Results for crystals that contain tellurium: minimum direct gap and mean nearest-neighbour distance

In the table that follows, 18 crystals that contain tellurium are listed together with their minimum direct gap and mean nearest-neighbour distance. These values were not measured but calculated, with r2SCAN+D3(BJ)-ATM in the unnamed code.

| crystal | structure | minimum direct gap (eV) | mean nearest-neighbour distance (Å) |
|---|---|---|---|
| GeSbTe3 | R-3 | 0.41 | 2.66 |
| AlCuTe2 | I-42d | 1.73 | 2.58 |
| La4Te3N2 | Pnnm | 0.97 | 2.69 |
| ZnCdTe2 | P-4m2 | 1.40 | 2.69 |
| Zn5Te4Se | R3m | 1.20 | 2.58 |
| HgZnTe2 | P-4m2 | 0.52 | 2.69 |
| GaCuTe2 | I-42d | 0.79 | 2.58 |
| WTeS | R3m | 1.62 | 2.52 |
| TeH2C6S2I2 | P-1 | 0.80 | 1.52 |
| GaTe | P6_3/mmc | 1.19 | 2.55 |
| Cd5Te4Se | R3m | 0.86 | 2.77 |
| MgCdTe2 | I-42d | 2.16 | 2.79 |
| Mg2Zn2CdTe5 | Imm2 | 1.99 | 2.72 |
| GeBiTe3 | P-31m | 0.61 | 2.67 |
| WTeSe | P6_3mc | 1.39 | 2.60 |
| InCuTe2 | I-42d | 0.48 | 2.63 |
| BaSrTe2 | R-3m | 2.55 | 3.40 |
| W4Te3Se5 | Pm | 1.12 | 2.58 |

The values of the mean nearest-neighbour distance spanned the range between TeH2C6S2I2, with 1.52 Å, and BaSrTe2, with 3.40 Å. The values of the minimum direct gap were scattered without a clear pattern when set against the mean nearest-neighbour distance. The crystals GeSbTe3 and ZnCdTe2 had nearly the same mean nearest-neighbour distance, 2.66 Å and 2.69 Å, but clearly different values of the minimum direct gap: 0.41 eV and 1.40 eV.